**Table of density of states near the Fermi level, net spin moment per atom and degree of spin polarisation near the Fermi level for crystals that contain iron**

The values below are density of states near the Fermi level, net spin moment per atom and degree of spin polarisation near the Fermi level of 14 crystals that contain iron, computed with PBE as implemented in GPAW 26.7.0. Before these calculations, all structures had been relaxed with LDA.

```
crystal    structure  DOS within 0.2 eV of the Fermi level (states/eV per atom)  net moment per atom (μB)  degree of spin polarisation (%)
MnFeCo6       P4/mmm                                                      1.454                       0.7                            39.13
Fe3RhN         Pm-3m                                                      1.185                       1.4                             5.17
Fe5Co3Ni2     P4/mmm                                                      1.043                       2.0                            70.94
Fe7Pd          Im-3m                                                      1.021                       2.1                             0.71
ScTa2Fe       P4/mmm                                                      0.917                       0.2                             0.04
Fe4Si3Pb          R3                                                      0.875                       0.5                            69.40
Fe7Co          Im-3m                                                      0.862                       2.1                            33.66
Fe7Pt          Im-3m                                                      0.830                       2.2                             3.96
HfTa2Fe       P4/mmm                                                      0.819                       0.1                             0.29
VAlFeCo        F-43m                                                      0.764                       0.2                            80.28
Fe5Co3Pt2     P4/mmm                                                      0.742                       1.9                            47.82
Ta2MnFe       P4/mmm                                                      0.635                       0.2                            56.38
Fe5Ni2Pt3       P2/m                                                      0.597                       1.6                            30.67
FeHSe2          Pnnm                                                      0.398                       0.2                             8.01
```

The highest degree of spin polarisation near the Fermi level in the table belongs to VAlFeCo (80.28 %), the lowest to ScTa2Fe (0.04 %). The density of states near the Fermi level does not follow the degree of spin polarisation near the Fermi level in any clear way here. The mean degree of spin polarisation near the Fermi level is 54.37 % among the 5 crystals that contain cobalt and 19.40 % among the others.